## Density, band gap and mean nearest-neighbour distance of crystals that contain oxygen

This table holds calculated density, band gap and mean nearest-neighbour distance for 8 crystals that contain oxygen. The method is WC, the program GPAW. The mean atomic mass needs no calculation beyond the formula.

| crystal | density (g/cm³) | band gap (eV) | mean atomic mass (u) | mean nearest-neighbour distance (Å) |
|---|---|---|---|---|
| Li2O (antifluorite) | 1.979 | 4.80 | 10.0 | 2.01 |
| ZrTiO4 (I-4m2) | 4.415 | 2.26 | 33.8 | 1.98 |
| ZrTiO4 (Pmma) | 4.415 | 2.06 | 33.8 | 1.98 |
| Mg3ZnO4 (Pm-3m) | 4.426 | 2.22 | 25.3 | 2.12 |
| TiO2 (fluorite) | 4.832 | 1.10 | 26.6 | 2.07 |
| BaO (NiAs type) | 6.290 | 2.35 | 76.7 | 2.73 |
| NaTaO3 (R3c) | 7.013 | 2.69 | 50.4 | 2.05 |
| CeO2 (fluorite) | 7.221 | 1.93 | 57.4 | 2.34 |

A larger mean nearest-neighbour distance tends to go with a higher density. One exception is Mg3ZnO4. Its mean nearest-neighbour distance is larger than that of NaTaO3, 2.12 Å against 2.05 Å, but its density is lower, 4.426 g/cm³ against 7.013 g/cm³. The mean nearest-neighbour distance hardly differs between TiO2 (2.07 Å) and NaTaO3 (2.05 Å), while the density does (4.832 g/cm³ against 7.013 g/cm³).